## Table of band gap and volume per atom for crystals of space group Pm

For 9 crystals of space group Pm, the band gap and volume per atom were calculated with r2SCAN+rVV10, using the unnamed code, and the results are collected in the table.

| crystal | band gap (eV) | volume per atom (Å³) |
|---|---|---|
| SrPb3O4 | 2.22 | 18.09 |
| HfMoO5 | 1.00 | 13.27 |
| Ge4Te2SeS | 0.87 | 25.62 |
| Bi3SbTe3Se3 | 0.71 | 31.41 |
| Pb4Te2SeS | 0.63 | 31.87 |
| Sn4Te2SeS | 0.60 | 29.39 |
| Pb4TeSeS2 | 0.53 | 29.64 |
| ZnSnS2 | 0.00 | 25.48 |
| Ni2PdRuSi2Ge2 | 0.00 | 13.52 |

Sorting by volume per atom does not put the band gap values into any recognisable order. It should be kept in mind that some of these crystals exist only on paper, and calculations like these do not show whether they can be made.